**Mean nearest-neighbour distance and Poisson's ratio of crystals that contain oxygen**

Here are calculated values for 11 crystals that contain oxygen, covering mean nearest-neighbour distance and Poisson's ratio, obtained with SevenNet-l3i5 using SevenNet.

```
crystal    structure  mean nearest-neighbour distance (Å)  Poisson's ratio
AlIn3O6           Cm                                2.010             0.39
K3S2O             P3                                2.272             0.38
GaBiO4        P3_121                                1.891             0.37
TaIrO4          Cmmm                                2.013             0.37
SrCaIr2O6       Amm2                                2.112             0.32
ScAlSi2O7         C2                                1.705             0.31
HfSi2GeO8         P2                                1.827             0.31
ZrHf2SnO8       Cmmm                                2.098             0.31
LuGaO3        P6_3cm                                1.997             0.30
Ca2ZrTiO6       C2/m                                2.067             0.28
Ba2ZrPbO6     P4/mmm                                2.310             0.26
```

Sorting by mean nearest-neighbour distance tells little about the Poisson's ratio here, as the two do not appear to be related. For the 3 crystals that contain zirconium, the mean Poisson's ratio is 0.28. The rest of the table averages 0.34.